The table below lists the bulk modulus, Young's modulus and longitudinal speed of sound of 16 crystals that contain selenium, as calculated with WC in SIESTA.

\begin{tabular}{lrrrr}
\hline
crystal & structure & bulk modulus (GPa) & Young's modulus (GPa) & longitudinal speed of sound (km/s) \\
\hline
Cd3HgSe4 & P-43m & 53.5 & 35.1 & 3.37 \\
Li8SeS3 & Pm-3m & 37.0 & 70.0 & 6.22 \\
Hg2TeSe & R3m & 50.9 & 37.3 & 2.96 \\
Sn2SeS3 & R-3m & 38.2 & 60.7 & 3.88 \\
Li8Se3S & Pm-3m & 35.3 & 63.5 & 5.23 \\
FeRuSe4 & P2/m & 143.3 & 222.7 & 5.93 \\
NaSbSe2 & R-3m & 38.7 & 57.3 & 3.77 \\
Zn2TeSe & R3m & 57.4 & 60.4 & 4.02 \\
Cu2HgSiSe4 & I-42m & 75.5 & 57.7 & 4.07 \\
MgZn2CdSe4 & P-42m & 54.9 & 52.8 & 4.12 \\
CdHgSeS & P3m1 & 58.6 & 35.0 & 3.40 \\
Zn3CdSeS3 & P3m1 & 67.8 & 61.5 & 4.60 \\
Pb2SeS & R-3m & 60.7 & 82.7 & 3.62 \\
BaAg2Se2 & I4/mmm & 58.1 & 61.6 & 3.58 \\
CdSe & rock salt & 79.0 & 84.8 & 4.13 \\
Zn4TeSe2S & Pmm2 & 62.3 & 65.7 & 4.31 \\
\hline
\end{tabular}

A higher longitudinal speed of sound is generally accompanied by a higher Young's modulus in this table. The tendency does not hold in every case. Compare MgZn2CdSe4 and BaAg2Se2: the former has the higher longitudinal speed of sound (4.12 km/s against 3.58 km/s), but its Young's modulus is lower (52.8 GPa against 61.6 GPa).

A second exception is found in Zn3CdSeS3 and Pb2SeS: Zn3CdSeS3 has the higher longitudinal speed of sound (4.60 km/s against 3.62 km/s), yet its Young's modulus of 61.5 GPa is lower than that of Pb2SeS, which is 82.7 GPa. The 4 crystals that contain mercury have a mean longitudinal speed of sound of 3.45 km/s, the others one of 4.45 km/s. The longitudinal speed of sound ranges from 2.96 km/s for Hg2TeSe to 6.22 km/s for Li8SeS3.